Minimum optical phonon frequency, formation energy and refractive index of crystals that contain tellurium

For 9 crystals that contain tellurium, the minimum optical phonon frequency, formation energy and refractive index were calculated with VASP 6.6.1 at the PBEsol level and are given in the table.

```
crystal	min. optical phonon at Γ (cm⁻¹)	formation energy (eV/atom)	long-wavelength refractive index
BeTeO4 (I-4)	154	-1.431	1.8
RbLuTe2 (R-3m)	63	-1.303	2.6
MoTeO6 (P4mm)	-106	-1.410	2.4
Mg6TeSO12 (R-3)	156	-2.170	1.8
WTeO6 (R-3)	180	-1.557	2.5
Mg2AlCuTe4 (I-42m)	52	-0.534	2.7
CaIn2Te4 (I-4)	47	-0.570	3.1
Mg6WTeO12 (R-3)	110	-2.429	1.9
Be4TeO7 (F-43m)	162	-2.268	1.8
```

There is a tendency for the minimum optical phonon frequency to be lower in crystals whose formation energy is higher. This does not hold for WTeO6 and Mg6WTeO12: WTeO6 has the higher formation energy of the two, -1.557 eV/atom compared with -2.429 eV/atom, while its minimum optical phonon frequency of 180 cm⁻¹ is higher than the 110 cm⁻¹ of Mg6WTeO12. Of all crystals in the table, WTeO6 has the highest minimum optical phonon frequency, at 180 cm⁻¹. MoTeO6 has the lowest, at -106 cm⁻¹. For BeTeO4 and MoTeO6, the formation energy is nearly the same (-1.431 eV/atom, -1.410 eV/atom), whereas the minimum optical phonon frequency is 154 cm⁻¹ for BeTeO4 and -106 cm⁻¹ for MoTeO6.

The table reports imaginary phonon frequencies as negative values. Any such value means that the structure is unstable in its present form.